# Table of computed maximum shift of a host atom and maximum atomic spin moment for point defects in crystals that contain phosphorus

The following table presents the maximum shift of a host atom and maximum atomic spin moment of 9 point defects in crystals that contain phosphorus, as calculated with PBEsol using the unnamed plane-wave code.

```
crystal,crystal structure,defect,max. shift of a host atom (Å),max. spin moment of an atom (μB)
NaLiAsPN4,I-4,"Li vacancy, cell of 31 atoms",0.09,0.078
Cu2WP2Cl2,–,"Cl vacancy, sheet, cell of 27 atoms",0.71,0.261
Al5In2As4P3,R3m,"In vacancy (next to 1 As and 3 P), cell of 41 atoms",0.40,0.284
Ti3Ag2P6TeO24,R3,"P vacancy (site 2 of 2), cell of 35 atoms",0.87,0.325
FeP,Pnma,"C interstitial, cell of 33 atoms",0.42,0.564
Mg2VGaP4,I-4,"Ga vacancy, cell of 31 atoms",1.44,0.819
FeNiP,P-62m,"Fe-on-Ni antisite, cell of 27 atoms",0.04,1.557
LiNiP2O7,C2,"O vacancy (site 2 of 4), cell of 32 atoms",1.23,1.668
MnPt5P,P4/mmm,"Mn vacancy, cell of 27 atoms",0.03,3.868
```

No evident connection between the maximum atomic spin moment and the maximum shift of a host atom can be discerned in these data. The maximum shift of a host atom ranges from 0.03 Å for the Mn vacancy in MnPt5P to 1.44 Å for the Ga vacancy in Mg2VGaP4.